# Maximum gap near the Fermi level and defect formation energy for a set of point defects in crystals that contain tellurium

This table lists 13 point defects in crystals that contain tellurium with their maximum gap near the Fermi level and defect formation energy. All values were calculated with PBEsol in GPAW.

\begin{tabular}{lrrrr}
\hline
crystal & crystal structure & defect & max. gap near the Fermi level (eV) & defect formation energy (eV) \\
\hline
Mg2TeSe & Pmn2\_1 & Se-on-Te antisite, cell of 32 atoms & 1.91 & -0.80 \\
CdPb3Te2Se2 & R-3m & Te-on-Se antisite, cell of 32 atoms & 0.38 & 0.42 \\
Zn2TeSe & P-4m2 & Te-on-Se antisite, cell of 32 atoms & 1.00 & 0.48 \\
Bi2Te2Se & – & Te-on-Se antisite, sheet, cell of 35 atoms & 0.88 & 0.50 \\
Sb4Te5Se & – & Sb-on-Te antisite (site 1 of 3), sheet, cell of 20 atoms & 0.53 & 0.90 \\
ZnTe & I-4m2 & Zn vacancy, +1.6\% biaxial strain in the (001) plane, cell of 31 atoms & 1.16 & 1.50 \\
ScGeBiTe4 & – & Ge-on-Te antisite (next to 3 Bi and 3 Ge), sheet, cell of 28 atoms & 0.77 & 1.72 \\
MgTe & Imm2 & Te vacancy, +0.5\% biaxial strain in the (110) plane, cell of 31 atoms & 1.82 & 1.82 \\
ZnCdTe2 & R3m & Te interstitial, −3\% biaxial strain in the (0001) plane, cell of 29 atoms & 0.74 & 2.01 \\
HgZnTe2 & R3m & Te-on-Zn antisite, cell of 28 atoms & 0.37 & 2.18 \\
Ga3Te2Se & – & Ga vacancy (site 6 of 6), sheet, cell of 35 atoms & 0.62 & 2.72 \\
TeO2 & P4\_32\_12 & Cu interstitial, cell of 25 atoms & 1.50 & 2.89 \\
Mg4TeSe3 & P3m1 & Se vacancy (site 2 of 3), cell of 31 atoms & 1.32 & 3.93 \\
\hline
\end{tabular}

No clear connection between maximum gap near the Fermi level and defect formation energy can be seen in these data. The largest maximum gap near the Fermi level in the table belongs to the Se-on-Te antisite in Mg2TeSe, at 1.91 eV, and the smallest to the Te-on-Zn antisite in HgZnTe2, at 0.37 eV. The 3 crystals that contain magnesium have a mean maximum gap near the Fermi level of 1.68 eV. For the others, the mean is 0.80 eV. The defects are neutral, and their energies are for atoms exchanged with the pure elements.